Below are 6 crystals that contain selenium. Their minimum optical phonon frequency, maximum zone-centre phonon frequency without LO shift and basal-plane phonon-limited hole mobility at 300 K come from r2SCAN calculations carried out in VASP 6.6.1. The mobility also draws on other calculations: HSE06 bands from VASP, and GGA electron–phonon couplings from Quantum ESPRESSO.

| crystal | min. optical phonon at Γ (cm⁻¹) | max. phonon at Γ, no LO shift (cm⁻¹) | basal-plane phonon-limited hole mobility at 300 K (cm²/(V s)) |
|---|---|---|---|
| Cd2TeSe (P-4m2) | 37 | 165.03 | 93 |
| Mg2TeSe (P3m1) | 51 | 296.04 | 50 |
| MgCdSe2 (R3m) | 45 | 282.96 | 50 |
| Pb2SeS (R-3m) | 36 | 190.79 | 614 |
| AlCdSbSe (R3m) | 45 | 343.18 | 374 |
| Mg2SeS (R-3m) | 138 | 350.93 | 48 |

Of all entries, Pb2SeS has the highest basal-plane phonon-limited hole mobility at 300 K (614 cm²/(V s)) and Mg2SeS has the lowest (48 cm²/(V s)). The minimum optical phonon frequency and the basal-plane phonon-limited hole mobility at 300 K tend to move in opposite directions: a higher minimum optical phonon frequency usually means a lower basal-plane phonon-limited hole mobility at 300 K. The tendency does not hold for AlCdSbSe and Cd2TeSe. Although AlCdSbSe has the higher minimum optical phonon frequency, 45 cm⁻¹ compared with 37 cm⁻¹, its basal-plane phonon-limited hole mobility at 300 K of 374 cm²/(V s) is higher than the 93 cm²/(V s) of Cd2TeSe. The 3 crystals that contain magnesium have a mean basal-plane phonon-limited hole mobility at 300 K of 49 cm²/(V s), the others one of 360 cm²/(V s).